Computed values of band gap, ionisation energy and electron affinity for films with (010) faces

The following values of band gap, ionisation energy and electron affinity were computed for 9 films with (010) faces. All calculations were performed with HSEsol in VASP 6.6.1. All structures used here had been relaxed beforehand, with HSE06.

\begin{tabular}{lrrrrr}
\hline
crystal & crystal structure & film & band gap (eV) & ionisation energy (eV) & electron affinity (eV) \\
\hline
Al4GaAsP4(010) & Cm & 5.8 Å & 1.0 & 6.02 & 5.0 \\
CaAl2O4(010) & P2\_1/m & 7.5 Å & 5.4 & 6.42 & 1.0 \\
InAlN2(010) & Pna2\_1 & 10.0 Å & 2.4 & 6.22 & 3.8 \\
NbAlO4(010) & P2\_12\_12 & 7.4 Å & 3.9 & 7.55 & 3.7 \\
KTlO(010) & C2/m & 7.2 Å & 2.1 & 4.06 & 2.0 \\
Al4Sb2AsP(010) & Cm & 4.1 Å & 2.3 & 5.90 & 3.6 \\
Mg6Se5S(010) & C2/m & 17.2 Å & 2.0 & 5.54 & 3.5 \\
Ga2O3(010) & Pbcn & 10.0 Å & 2.6 & 7.79 & 5.2 \\
Sr2MgSb2(010) & Cmc2\_1 & 8.8 Å & 1.3 & 3.39 & 2.1 \\
\hline
\end{tabular}

A tendency can be seen in the table: where the band gap is larger, the ionisation energy is usually higher too. If KTlO(010) is compared with Al4GaAsP4(010), the tendency is seen to be reversed. The band gap of KTlO(010) (2.1 eV) is larger than that of Al4GaAsP4(010) (1.0 eV), whereas its ionisation energy (4.06 eV) is lower than that of Al4GaAsP4(010) (6.02 eV). A second departure from the trend is seen for CaAl2O4(010) and Ga2O3(010). Here the larger band gap is held by CaAl2O4(010), at 5.4 eV as opposed to 2.6 eV, whereas its ionisation energy of 6.42 eV is lower than the value of 7.79 eV calculated for Ga2O3(010). The table may be divided into the 4 crystals that contain oxygen and the others. The mean band gap is 3.5 eV in the first group and 1.8 eV in the second. At one end of the range lies CaAl2O4(010), whose band gap of 5.4 eV is the largest in the table. At the other end lies Al4GaAsP4(010), with 1.0 eV.